# Volume per atom and density of crystals of three elements

I ran 9 crystals of three elements through VASP 6.6.1 at the PBE level. The table gives their volume per atom and density. The mean atomic mass only depends on the formula. It isn't one of the calculated values. PBE tends to give slightly larger volumes than measured, so slightly lower densities.

| crystal | volume per atom (Å³) | density (g/cm³) | mean atomic mass (u) |
|---|---|---|---|
| Hf3RuGe (Pm-3m) | 22.98 | 10.2 | 141.8 |
| GeSb3O2 (P4/mmm) | 22.83 | 5.7 | 78.3 |
| ScGeH (P6_3/mmc) | 14.47 | 4.5 | 39.5 |
| ZnCd5O6 (P4/mmm) | 13.16 | 7.6 | 60.3 |
| Mg3Zn2O3 (P3m1) | 11.63 | 4.5 | 31.5 |
| ZrBF (P4/nmm) | 12.11 | 5.5 | 40.3 |
| Al2InAs3 (I-4m2) | 25.38 | 4.3 | 65.6 |
| BaZn2As2 (I4/mmm) | 23.73 | 5.8 | 83.6 |
| Zr4AgSe3 (P-6m2) | 20.61 | 7.1 | 88.7 |

If you sort by volume per atom, the mean atomic mass mostly rises along with it. A larger volume per atom tends to mean a higher mean atomic mass. It doesn't hold for every pair. Al2InAs3 has a volume per atom of 25.38 Å³ and Zr4AgSe3 one of 20.61 Å³. Still, the mean atomic mass of Al2InAs3 (65.6 u) is lower than that of Zr4AgSe3 (88.7 u).